### Calculated density, density of states near the Fermi level and volume per atom of crystals of four elements

Below are 8 crystals of four elements with their density, density of states near the Fermi level and volume per atom. The values come from PBEsol calculations in VASP.

| crystal | structure | density (g/cm³) | DOS within 0.2 eV of the Fermi level (states/eV per atom) | volume per atom (Å³) |
|---|---|---|---|---|
| Ti2VC2N | I4mm | 5.5 | 0.4 | 9.31 |
| Ti2MnCuO6 | R3 | 5.1 | 0.3 | 10.06 |
| LaTi2SbO6 | Cm | 6.1 | 0.1 | 12.27 |
| Ni2Ru2SiGe3 | Pm | 8.7 | 0.4 | 13.49 |
| Hf2V2Si3Ge | Pm | 8.4 | 0.7 | 15.29 |
| InAgAuPd3 | P3m1 | 12.7 | 0.4 | 16.06 |
| Zn4SbBr2N | I-4m2 | 6.0 | 0.3 | 19.13 |
| CaHfAu2Sn4 | P4/mmm | 10.4 | 0.5 | 21.78 |

Of all the entries, CaHfAu2Sn4 has the largest volume per atom, at 21.78 Å³. The smallest is that of Ti2VC2N, at 9.31 Å³. There is a general tendency for the volume per atom to increase with the density. Ni2Ru2SiGe3 and Zn4SbBr2N go against this: Ni2Ru2SiGe3 has the higher density (8.7 g/cm³ against 6.0 g/cm³), yet its volume per atom is smaller (13.49 Å³ against 19.13 Å³). The relation used throughout is density = 1.6605 × (mean atomic mass in u) / (volume per atom in Å³), which gives g/cm³. The 3 crystals that contain titanium have a mean volume per atom of 10.55 Å³. The others average 17.15 Å³. Compare LaTi2SbO6 and Zn4SbBr2N: the density is 6.1 g/cm³ and 6.0 g/cm³, practically the same, but the volume per atom is 12.27 Å³ and 19.13 Å³.